Table of bulk modulus and volume per atom for crystals of space group P4/mmm

For 11 crystals of space group P4/mmm, we calculated the bulk modulus and volume per atom with PBE, using the unnamed code, and collect the results in the following table. The mean atomic mass is given for reference. It depends only on the formula and was not computed.

```
crystal     mean atomic mass (u)  bulk modulus (GPa)  volume per atom (Å³)
Rb6BiAs                      100                  10                 43.95
NaLi2TlTe3                    89                  25                 32.83
Li2MgSn                       39                  32                 19.41
YAlIn2                        86                  59                 23.25
Cd2SeS                        84                  66                 22.20
AgSb                         115                  67                 22.93
CaHf2PbO6                     70                 161                 14.19
HfTiPb2O6                     74                 167                 13.52
Na2TiMoO6                     29                 169                 11.74
AlRu2Ge                       75                 213                 13.61
TiAlIr2                      115                 229                 14.54
```

Looking down the table, one sees that the bulk modulus mostly runs opposite to the volume per atom: crystals with a larger volume per atom usually have a lower bulk modulus. The trend does not hold for TiAlIr2 and HfTiPb2O6. Although TiAlIr2 has the larger volume per atom of the two (14.54 Å³ against 13.52 Å³), its bulk modulus is higher than that of HfTiPb2O6 (229 GPa against 167 GPa).